**Computed mean nearest-neighbour distance, density and lattice parameter c of crystals of space group Cc**

Listed are 6 crystals of space group Cc with their mean nearest-neighbour distance, density and lattice parameter c, all calculated with LDA as implemented in Quantum ESPRESSO.

```
crystal  mean nearest-neighbour distance (Å)  density (g/cm³)   c (Å)
In2Te3                                 2.752              6.0  8.2330
Ga2Te3                                 2.582              5.9  7.8300
Al2Te3                                 2.579              4.8  7.8709
BaSeS                                  2.564              4.7  9.0397
SiSe2                                  2.279              4.0  9.9910
SiS2                                   2.125              2.3  9.5147
```

The order by mean nearest-neighbour distance and the order by density agree without exception. In2Te3 has the largest mean nearest-neighbour distance in the table (2.752 Å), and SiS2 has the smallest mean nearest-neighbour distance (2.125 Å). Going down the group in Al2Te3 2.579 Å, Ga2Te3 2.582 Å, In2Te3 2.752 Å, the mean nearest-neighbour distance grows at every step.